Calculated bulk modulus, Debye temperature and shear modulus: crystals of space group R-3m that contain germanium

Let me start with what is in the table: 21 crystals of space group R-3m that contain germanium and their bulk modulus, Debye temperature and shear modulus, each value from a UPET 0.3.1 calculation with PET-OMat-S.

| crystal | bulk modulus (GPa) | elastic Debye temperature (K) | shear modulus (GPa) |
|---|---|---|---|
| Ac4CdHgGe2 | 46.4 | 131.01 | 13.7 |
| GePbCl4 | 40.0 | 141.09 | 6.8 |
| Ac4CuHgGe2 | 48.7 | 143.95 | 16.3 |
| GePb4Te5 | 38.3 | 166.21 | 19.9 |
| Ir4SiGe | 232.3 | 203.18 | 34.7 |
| Cu4GeTe5 | 66.5 | 214.82 | 23.8 |
| Mn4GeTe5 | 43.5 | 227.31 | 25.0 |
| HfTiGe2 | 106.0 | 254.57 | 33.5 |
| Al8Ge5B | 60.9 | 255.40 | 14.7 |
| Ge2TeSe | 51.9 | 263.52 | 31.8 |
| NiMoGe4 | 114.3 | 272.06 | 31.6 |
| TaVGe2 | 140.4 | 277.69 | 41.7 |
| CoNiGe4 | 123.3 | 286.80 | 33.2 |
| LaGe2BiO6 | 62.2 | 290.32 | 28.0 |
| Hf5GeN8 | 203.2 | 379.77 | 70.2 |
| ZrFe6Ge4 | 133.9 | 383.60 | 60.3 |
| Zr3Ge3N8 | 177.5 | 481.80 | 64.7 |
| Zr2Si3GeN8 | 228.8 | 556.42 | 67.1 |
| VGeN2 | 118.9 | 627.10 | 106.2 |
| MgGeN2 | 189.0 | 788.61 | 139.9 |
| ZrSi3Ge2N8 | 212.0 | 855.69 | 161.6 |

Broadly, crystals with a higher Debye temperature also have a higher shear modulus, though not every pair follows this. Not every pair fits. With 290.32 K, LaGe2BiO6 has a higher Debye temperature than Ir4SiGe (203.18 K), and still its shear modulus of 28.0 GPa is lower than that of Ir4SiGe, 34.7 GPa. A further pair goes against the trend. Comparing Al8Ge5B with Cu4GeTe5, the Debye temperature is 255.40 K against 214.82 K, so Al8Ge5B has the higher Debye temperature, while its shear modulus comes out lower: 14.7 GPa against 23.8 GPa. If we look down the Debye temperature column, ZrSi3Ge2N8 has the highest Debye temperature, 855.69 K, while Ac4CdHgGe2 has the lowest Debye temperature, 131.01 K. Here's one grouping: 6 crystals that contain nitrogen, with a mean Debye temperature of 614.90 K, and the others, with a mean of 234.10 K.

So keep in mind that some of these crystals exist only on paper. Calculations of this kind cannot say whether all of them can be made.